# Poisson's ratio and longitudinal speed of sound of crystals of four elements

The table below lists the Poisson's ratio and longitudinal speed of sound of 11 crystals of four elements, all calculated with SevenNet-l3i5 in SevenNet 0.13.0.

\begin{tabular}{lrrr}
\hline
crystal & structure & Poisson's ratio & longitudinal speed of sound (km/s) \\
\hline
MgCd3Se2S2 & R3m & 0.350 & 3.9 \\
Zn2Cd2SeS3 & Cm & 0.359 & 4.2 \\
LuYSi2O7 & C2/c & 0.314 & 6.8 \\
SrHf2PbO6 & P4/mmm & 0.274 & 5.7 \\
TiNb2CN2 & P-6m2 & 0.305 & 7.5 \\
Hf2SiGeO8 & Immm & 0.281 & 7.1 \\
YBiSeO2 & Cmcm & 0.379 & 3.8 \\
Zn2Ge2As3P & C2 & 0.336 & 4.5 \\
YSc2In2N5 & Cmcm & 0.261 & 6.9 \\
Ba2TiTaO6 & P4/mmm & 0.257 & 6.1 \\
Sr4MgZnN4 & Cmmm & 0.282 & 4.9 \\
\hline
\end{tabular}

In most of the table, the longitudinal speed of sound falls as the Poisson's ratio rises, so that a higher Poisson's ratio tends to come with a lower longitudinal speed of sound. TiNb2CN2 and Ba2TiTaO6 go against this. Although TiNb2CN2 has the higher Poisson's ratio of the two (0.305 and 0.257), its longitudinal speed of sound of 7.5 km/s is higher than the 6.1 km/s of Ba2TiTaO6.

Compare also LuYSi2O7 with SrHf2PbO6: with 0.314 against 0.274, the Poisson's ratio of LuYSi2O7 is higher, and still the longitudinal speed of sound of LuYSi2O7 is higher, at 6.8 km/s against 5.7 km/s for SrHf2PbO6. The Poisson's ratio hardly differs between Hf2SiGeO8 (0.281) and Sr4MgZnN4 (0.282). Their longitudinal speeds of sound, however, are quite different, 7.1 km/s against 4.9 km/s.